# Density of states near the Fermi level and maximum atomic spin moment in point defects in crystals that contain tellurium

The following table contains calculated density of states near the Fermi level and maximum atomic spin moment for 8 point defects in crystals that contain tellurium. The calculations used LDA as implemented in CP2K. The crystal structures were relaxed beforehand with rev-vdW-DF2, a different method from the one used for these values.

| crystal | crystal structure | defect | DOS within 0.4 eV of the Fermi level (states/eV per atom) | max. spin moment of an atom (μB) |
|---|---|---|---|---|
| VMoTe3Se | P3m1 | V vacancy, cell of 23 atoms | 0.386 | 0.0 |
| TiMoTeS3 | P3m1 | Sb-doped, cell of 24 atoms | 0.421 | 0.0 |
| CrTe2 | P-3m1 | Br-doped, cell of 27 atoms | 0.502 | 3.2 |
| CrTeSe | P3m1 | Te vacancy, cell of 26 atoms | 0.519 | 3.0 |
| Ni2SbTe2 | P6_3/mmc | 8.33% Mn | 0.555 | 3.3 |
| CrMoTe4 | P-6m2 | Cr vacancy, cell of 23 atoms | 0.584 | 0.0 |
| VCrTe2Se2 | P-6m2 | Te-on-Cr antisite, cell of 24 atoms | 0.687 | 1.0 |
| FeTe | P4/nmm | Te vacancy, cell of 31 atoms | 0.734 | 2.5 |

The values show no systematic dependence of the maximum atomic spin moment on the density of states near the Fermi level. For the 3 crystals that contain molybdenum, the density of states near the Fermi level averages 0.464 states/eV per atom. The remaining crystals average 0.599 states/eV per atom. The density of states near the Fermi level is highest for the Te vacancy in FeTe, at 0.734 states/eV per atom, and lowest for the V vacancy in VMoTe3Se, at 0.386 states/eV per atom.